**Calculated Fermi velocity and mean nearest-neighbour distance of crystals that contain palladium**

For 7 crystals that contain palladium, the Fermi velocity and mean nearest-neighbour distance given below were obtained from PBEsol calculations performed with VASP 6.6.1.

```
crystal      structure  mean Fermi velocity (×10⁵ m/s)  mean nearest-neighbour distance (Å)
Al2Pd     antifluorite                          10.587                                2.550
Fe2PdPt           P3m1                           3.012                                2.597
LiMnPd2        Heusler                           6.394                                2.604
ZnNiAuPd         F-43m                           4.963                                2.611
MnFePdPt          P4mm                           4.197                                2.639
LaPd2Si           R-3m                           5.748                                2.660
PdBi         rock salt                          10.666                                2.816
```

We find no systematic dependence of the Fermi velocity on the mean nearest-neighbour distance among these crystals. Among the crystals considered, PdBi has the largest mean nearest-neighbour distance (2.816 Å) and Al2Pd the smallest (2.550 Å).